## Calculated minimum direct gap and effective electron mass of crystals of space group Cm

The table below lists the minimum direct gap and effective electron mass of 10 crystals of space group Cm, as calculated with PBE in CP2K 2026.2.

```
crystal    minimum direct gap (eV)  electron mass (mₑ)
Ga5InN6                       1.08               0.119
MgZn5O6                       1.05               0.178
YScGa2N4                      1.31               0.182
ZnCdSn2O6                     1.00               0.207
Ca4TeSe3                      2.51               0.301
In8TeSeS6                     1.41               0.433
Y2GeSnO7                      3.38               0.459
CsLiH4SO5                     4.94               1.142
MgZrTa2O8                     3.33               1.413
Sc3AlB2N6                     1.71               1.865
```

The minimum direct gap ranges from 1.00 eV for ZnCdSn2O6 to 4.94 eV for CsLiH4SO5. In general, the larger the effective electron mass, the larger the minimum direct gap, with some exceptions. One departure from the trend concerns Sc3AlB2N6 and Y2GeSnO7. With an effective electron mass of 1.865 mₑ, Sc3AlB2N6 lies above Y2GeSnO7 at 0.459 mₑ, but its minimum direct gap, 1.71 eV, is smaller than that of Y2GeSnO7, 3.38 eV. Averaged over the 3 crystals that contain nitrogen, the minimum direct gap is 1.37 eV. For the remaining crystals the mean is 2.52 eV.